# Crystals of space group P4/mmm that contain bismuth: calculated formation energies

I ran PBE calculations in GPAW 26.7.0 for 10 crystals of space group P4/mmm that contain bismuth, and the table below gives the formation energies that came out of them. The mean atomic mass in the table is not a result of the calculations but follows directly from the formula.

\begin{tabular}{lrr}
\hline
crystal & formation energy (eV/atom) & mean atomic mass (u) \\
\hline
Ca2NbBiO6 & -2.100 & 47.8 \\
Ca2CuBiO4 & -1.529 & 52.1 \\
YAlBi2O6 & -1.778 & 63.0 \\
AlGaBi2 & 0.182 & 128.7 \\
Ba2ScBiO6 & -2.353 & 62.5 \\
KTi2BiSe6 & -0.711 & 81.8 \\
In2Pt8Bi & -0.275 & 181.8 \\
Al2FeBi3O9 & -1.624 & 58.7 \\
Rb2AgBiCl6 & -1.305 & 70.0 \\
KZr2BiSe6 & -0.830 & 90.4 \\
\hline
\end{tabular}

The mean atomic mass and the formation energy broadly go together here, so that a higher mean atomic mass usually comes with a higher formation energy. YAlBi2O6 and Ca2CuBiO4 go against the trend. With a mean atomic mass of 63.0 u, YAlBi2O6 lies above Ca2CuBiO4 at 52.1 u, while its formation energy is lower, at -1.778 eV/atom against -1.529 eV/atom. Averaged over the 5 crystals that contain oxygen, the formation energy is -1.877 eV/atom, compared with -0.588 eV/atom for the rest. It is worth remembering that some of these crystals exist only on paper, and calculations of this kind don't show whether all of them can be made.